# Calculated Poisson's ratio, Young's modulus and mean nearest-neighbour distance of crystals of space group I-4m2

I've put the Poisson's ratio, Young's modulus and mean nearest-neighbour distance of 18 crystals of space group I-4m2 into the table below. The figures come from r2SCAN calculations run in VASP.

| crystal | Poisson's ratio | Young's modulus (GPa) | mean nearest-neighbour distance (Å) |
|---|---|---|---|
| In2CuAsTe2 | 0.2992 | 61.9 | 2.619 |
| Al2GaAs3 | 0.2450 | 115.0 | 2.456 |
| GaIn2As2P | 0.2680 | 90.9 | 2.520 |
| MgCd2Te3 | 0.3416 | 37.5 | 2.817 |
| AlIn4As5 | 0.2795 | 80.9 | 2.592 |
| Al3P2N | 0.2659 | 161.2 | 2.164 |
| Mg4CdSe3S2 | 0.3492 | 49.4 | 2.515 |
| Al4GaAs3N2 | 0.2669 | 151.4 | 2.214 |
| Ga3As2P | 0.2242 | 125.2 | 2.413 |
| Hf2SiGeO8 | 0.3023 | 277.6 | 1.754 |
| Ga2BAsP2 | 0.2251 | 165.1 | 2.228 |
| Al4GaSb2As3 | 0.2516 | 99.6 | 2.527 |
| Al3As2P | 0.2556 | 119.1 | 2.419 |
| Al3SbAs2 | 0.2557 | 100.7 | 2.509 |
| Zr2SiGeO8 | 0.3053 | 255.9 | 1.760 |
| Be2Cd3Se4S | 0.3365 | 62.5 | 2.440 |
| AlIn2P3 | 0.2776 | 100.8 | 2.467 |
| GaB2PN2 | 0.1880 | 403.9 | 1.782 |

In most cases a higher Young's modulus goes with a smaller mean nearest-neighbour distance, although there are exceptions. There are exceptions, such as AlIn4As5 compared with Mg4CdSe3S2. The Young's modulus is higher for AlIn4As5, at 80.9 GPa rather than 49.4 GPa, and yet the mean nearest-neighbour distance is larger, at 2.592 Å rather than 2.515 Å. Al4GaSb2As3 is another exception: its Young's modulus is higher than that of Be2Cd3Se4S (99.6 GPa against 62.5 GPa), yet its mean nearest-neighbour distance is larger (2.527 Å against 2.440 Å). GaB2PN2 has the highest Young's modulus in the table, at 403.9 GPa, and MgCd2Te3 the lowest, at 37.5 GPa. Averaged over the 3 crystals that contain nitrogen, the Young's modulus is 238.8 GPa. For the others it is 116.1 GPa.